Crystals that contain tungsten: calculated band gaps

Listed below are 11 crystals that contain tungsten together with their band gaps. These values were obtained from PBE calculations in SIESTA. Prior to these calculations, all structures were relaxed with rev-vdW-DF2. The values of mean atomic mass were taken from the formulas and are not outputs of the calculations.

```
crystal,mean atomic mass (u),band gap (eV)
Ti2WMoS8 (P3m1),53,0.000
WMoS4 (P-3m1),68,0.913
VWSe2S2 (P3m1),76,0.000
MnWSe2S2 (P3m1),77,0.000
WMoSe2S2 (P3m1),84,0.773
WMo3Te6Se2 (Pmm2),116,0.653
Nb2W2Te7S (Cm),123,0.000
WMoTe3Se (Pmm2),124,0.660
W2Mo2Te7S (Cm),124,0.570
W3MoTe6Se2 (Pmm2),131,0.701
Ta2W2Te7S (Cm),138,0.000
```

For Nb2W2Te7S and WMoTe3Se, the mean atomic mass differs only slightly (123 u against 124 u), whereas the band gap differs markedly (0.000 eV against 0.660 eV). The values of band gap do not follow those of mean atomic mass in any recognizable pattern here.